This table holds Young's modulus, elastic constant C12 and formation energy for 11 crystals of space group F-43m, each obtained from PBEsol calculations run in the unnamed code.

```json
[
  {"crystal": "TiAlCuW", "Young's modulus (GPa)": 117, "C12 (GPa)": 150.1, "formation energy (eV/atom)": 0.0924},
  {"crystal": "MnAlFePt", "Young's modulus (GPa)": 226, "C12 (GPa)": 183.2, "formation energy (eV/atom)": -0.4106},
  {"crystal": "NbWMo2", "Young's modulus (GPa)": 308, "C12 (GPa)": 164.6, "formation energy (eV/atom)": -0.0736},
  {"crystal": "MnAlFeNi", "Young's modulus (GPa)": 266, "C12 (GPa)": 165.2, "formation energy (eV/atom)": -0.2703},
  {"crystal": "MnCoRuSi", "Young's modulus (GPa)": 286, "C12 (GPa)": 204.2, "formation energy (eV/atom)": -0.4144},
  {"crystal": "TaW2Mo", "Young's modulus (GPa)": 334, "C12 (GPa)": 182.3, "formation energy (eV/atom)": -0.1142},
  {"crystal": "TiNbRhMo", "Young's modulus (GPa)": 253, "C12 (GPa)": 135.2, "formation energy (eV/atom)": -0.4127},
  {"crystal": "AlNiCu2", "Young's modulus (GPa)": 114, "C12 (GPa)": 167.5, "formation energy (eV/atom)": -0.2778},
  {"crystal": "Fe2PtSn", "Young's modulus (GPa)": 92, "C12 (GPa)": 173.8, "formation energy (eV/atom)": -0.0521},
  {"crystal": "TiNi4PbO8", "Young's modulus (GPa)": 108, "C12 (GPa)": 149.0, "formation energy (eV/atom)": -1.2158},
  {"crystal": "InCu4Pd", "Young's modulus (GPa)": 127, "C12 (GPa)": 127.9, "formation energy (eV/atom)": -0.0993}
]
```

Of all entries, TiAlCuW reaches the highest formation energy (0.0924 eV/atom), while TiNi4PbO8 has the lowest (-1.2158 eV/atom). No clear relation between elastic constant C12 and formation energy appears in this table. 3 entries contain nickel. Their formation energy averages -0.5880 eV/atom, compared with -0.1856 eV/atom for the others. With elastic constants C12 of 150.1 GPa and 149.0 GPa, TiAlCuW and TiNi4PbO8 are almost equal in elastic constant C12, while their formation energies of 0.0924 eV/atom and -1.2158 eV/atom differ clearly.